This table lists the band gap, onset of strong absorption, median optical transition energy and refractive index at 589 nm of 12 crystals of three elements. All values were calculated with TASK in VASP. Before these calculations, each structure was relaxed with HSE06.

| crystal | structure | band gap (eV) | onset of absorption above 10 per μm (eV) | median optical transition energy (eV) | refractive index at 589 nm |
|---|---|---|---|---|---|
| SiC2N4 | Pn-3m | 5.579 | 5.67 | 7.6 | 1.59 |
| Mg5CdO6 | P-6m2 | 3.248 | 6.49 | 12.6 | 1.63 |
| Ba2SnO4 | I4/mmm | 4.286 | 5.51 | 10.6 | 1.88 |
| YAlO3 | cubic perovskite | 4.226 | 6.07 | 10.7 | 1.93 |
| LaAlO3 | cubic perovskite | 4.855 | 5.80 | 10.8 | 1.99 |
| Al2TeS2 | I4_1md | 3.816 | 4.27 | 7.6 | 2.21 |
| PbTiO3 | P4mm | 2.851 | 4.19 | 7.7 | 2.31 |
| TiSnO3 | P4mm | 1.829 | 3.24 | 7.4 | 2.40 |
| Ga2TeS2 | I4_1md | 3.133 | 3.63 | 6.7 | 2.42 |
| MgSiAs2 | I-42d | 2.130 | 3.34 | 5.5 | 2.90 |
| CuBSe2 | I-42d | 2.109 | 3.08 | 6.0 | 3.02 |
| BeGeP2 | I-42d | 1.355 | 3.30 | 5.6 | 3.18 |

The band gap and the refractive index at 589 nm tend to move in opposite directions in this table. A crystal with a larger band gap will most often have a lower refractive index at 589 nm. A few may break the pattern. The trend does not hold for every pair. Compare LaAlO3 with Mg5CdO6. The band gap of LaAlO3 is 4.855 eV, that of Mg5CdO6 is 3.248 eV. But the refractive index at 589 nm of LaAlO3 is higher, at 1.99 against 1.63. Look also at MgSiAs2 and TiSnO3. Here MgSiAs2 has the larger band gap of the two, with 2.130 eV against 1.829 eV. Still, its refractive index at 589 nm of 2.90 is higher than the 2.40 found for TiSnO3. Split the table in two. The 3 crystals that contain aluminium have a mean band gap of 4.299 eV. The others have a mean of 2.947 eV. In this set, SiC2N4 has the largest band gap: 5.579 eV. BeGeP2 lies at the other end, with 1.355 eV.